The following table holds results for 13 crystals of two elements, namely their maximum atomic spin moment and density of states near the Fermi level. These were computed with r2SCAN in Quantum ESPRESSO 7.5. The crystal structures used here were relaxed beforehand with PBEsol. The mean atomic mass is taken from the formula of each crystal and does not come from the calculations.

| crystal | structure | mean atomic mass (u) | max. spin moment of an atom (μB) | DOS within 0.2 eV of the Fermi level (states/eV per atom) |
|---|---|---|---|---|
| CoNi3 | P6_3/mmc | 58.8 | 2.12 | 1.2 |
| CoCu | CsCl type | 61.2 | 1.89 | 0.8 |
| CrP | rock salt | 41.5 | 2.89 | 0.3 |
| Ni2Pt | CdI2 type | 104.2 | 0.85 | 1.3 |
| CoRu | CsCl type | 80.0 | 2.31 | 0.7 |
| CuRh | CsCl type | 83.2 | 1.01 | 0.7 |
| Ni2Pt | P-3m1 | 104.2 | 0.86 | 1.3 |
| CoCu | NiAs type | 61.2 | 1.99 | 0.6 |
| BeCo | CsCl type | 34.0 | 0.75 | 0.9 |
| Mn3Si | Fm-3m | 48.2 | 2.86 | 0.6 |
| MnPt | P4/mmm | 125.0 | 4.11 | 0.2 |
| CoMo3 | Pm-3n | 86.7 | 1.74 | 0.9 |
| MnN | rock salt | 34.5 | 3.25 | 0.4 |

In this table, a larger maximum atomic spin moment mostly goes along with a lower density of states near the Fermi level. CuRh and CoNi3 are one counterexample. The maximum atomic spin moment of CoNi3 (2.12 μB) is larger than that of CuRh (1.01 μB), but the density of states near the Fermi level of CoNi3 (1.2 states/eV per atom) is higher than that of CuRh (0.7 states/eV per atom). Another case that does not follow the tendency is CoRu compared with CoCu (NiAs type). With 2.31 μB, CoRu has the larger maximum atomic spin moment of the two, against 1.99 μB for CoCu (NiAs type), but its density of states near the Fermi level of 0.7 states/eV per atom is higher than the 0.6 states/eV per atom found for CoCu (NiAs type). The 3 crystals that contain manganese have a mean maximum atomic spin moment of 3.41 μB, against 1.64 μB for the rest.